# Computed change in volume per atom, substitution energy and distance to the site's neighbours for gallium-doped crystals that contain tellurium

In this section I turn to 12 gallium-doped crystals that contain tellurium. Their change in volume per atom, substitution energy and distance to the site's neighbours, as listed below, come from calculations with r2SCAN that I carried out in the unnamed plane-wave code.

| crystal | crystal structure | defect | change in volume (%) | substitution energy (eV) | mean distance to neighbours (Å) |
|---|---|---|---|---|---|
| ZnAg2GeTe4 | I-4 | Ga-doped, cell of 32 atoms | -0.351 | -0.574 | 2.6303 |
| SnPb2TeSe2 | Immm | Ga-doped, cell of 30 atoms | 0.742 | 0.234 | 3.0844 |
| ZnBeTe2 | I-42d | Ga-doped, cell of 32 atoms | 1.066 | 1.352 | 2.7651 |
| CdHg2Te3 | C2 | Ga-doped, cell of 24 atoms | -1.518 | 0.469 | 2.6574 |
| AlAgTe2 | I-42d | Ga-doped, cell of 32 atoms | -0.001 | 0.408 | 2.6428 |
| ZnCu2GeTe4 | I-4 | Ga-doped, cell of 32 atoms | 1.069 | 0.586 | 2.6613 |
| La4InTe3 | I4/mmm | Ga-doped, cell of 32 atoms | -0.723 | -0.137 | 3.1556 |
| Mg2Zn2Hg3Te7 | Cm | Ga-doped, cell of 28 atoms | 1.335 | 1.017 | 2.7520 |
| ZnCdTeSe | Cm | Ga-doped, cell of 24 atoms | 1.600 | 1.134 | 2.6607 |
| Sc6TeO12 | R-3 | Ga-doped, cell of 38 atoms | -0.643 | 5.062 | 2.0700 |
| InCuTe2 | I-42d | Ga-doped, cell of 32 atoms | -1.235 | 0.162 | 2.6807 |
| Zn2HgTe2Se | Cm | Ga-doped, +4.5% biaxial strain in the (10-10) plane, cell of 24 atoms | -0.378 | 0.088 | 2.6126 |

No crystal in the table exceeds Ga-doped La4InTe3 in distance to the site's neighbours (3.1556 Å), and none falls below Ga-doped Sc6TeO12 (2.0700 Å). I can see no clear relation between distance to the site's neighbours and change in volume per atom in this table. All defect energies refer to neutral defects, with atoms exchanged with the pure elements.